### Crystals of two elements: longitudinal speed of sound, Debye temperature and elastic constant C13

Each row is one of 8 crystals of two elements. The longitudinal speed of sound, Debye temperature and elastic constant C13 come from calculations with PET-OMat-S. The program was UPET.

| crystal | structure | longitudinal speed of sound (km/s) | elastic Debye temperature (K) | C13 (GPa) |
|---|---|---|---|---|
| MoP | I4_1md | 7.052 | 535.3 | 134 |
| FeCo8 | I4/mmm | 5.718 | 467.6 | 142 |
| Tl3Ru | P4_2/mnm | 3.049 | 188.3 | 51 |
| Ge3C | P-3m1 | 4.905 | 364.1 | 46 |
| TaAs | I4_1md | 4.994 | 355.8 | 119 |
| HgSe | P3_221 | 1.718 | 110.5 | 8 |
| SiC2 | P3m1 | 12.617 | 1242.2 | 72 |
| ZrHf3 | P-6m2 | 3.868 | 250.9 | 64 |

On the whole, a crystal with a higher longitudinal speed of sound also has a higher elastic constant C13. This is a tendency, not a law. Compare SiC2 and FeCo8. SiC2 has the higher longitudinal speed of sound, 12.617 km/s against 5.718 km/s. But its elastic constant C13, 72 GPa, is lower than the 142 GPa of FeCo8. With 4.905 km/s and 4.994 km/s, Ge3C and TaAs are nearly level in longitudinal speed of sound. In elastic constant C13 they differ clearly: 46 GPa against 119 GPa. Of all the crystals here, FeCo8 has the highest elastic constant C13: 142 GPa. At the other end sits HgSe, with 8 GPa.